## Computed volumes per atom: crystals of space group I4mm

We calculated the volumes per atom for 11 crystals of space group I4mm and collected the results in the table below. The method was HSE06, and the program was the unnamed code. The column with the mean atomic mass was taken from the formulas, not from the calculations.

```
crystal       volume per atom (Å³)  mean atomic mass (u)
In4Bi3Sb                     30.20                151.00
BaGa3Pt                      22.03                108.32
SnPb3O4                      21.03                100.54
GePb3O4                      19.89                 94.78
Zr4Ti4CdAg3                  19.43                 82.70
SrAgGe3                      22.06                 82.68
Zr4Ti4CuAg3                  18.75                 78.63
SrCuGe3                      20.17                 73.81
Ta2V2Si4As3P                 14.71                 69.32
Ti3NbGe2                     16.10                 63.63
Nb2V2Si4As3P                 14.70                 54.65
```

Looking down the volume per atom column, we found the largest value for In4Bi3Sb (30.20 Å³) and the smallest for Nb2V2Si4As3P (14.70 Å³). The mean atomic mass and the volume per atom tended to move together. Crystals whose mean atomic mass was higher mostly had a volume per atom that was larger. The trend did not hold for every pair. SnPb3O4 had the higher mean atomic mass (100.54 u against 82.68 u), yet its volume per atom (21.03 Å³) was smaller than that of SrAgGe3 (22.06 Å³).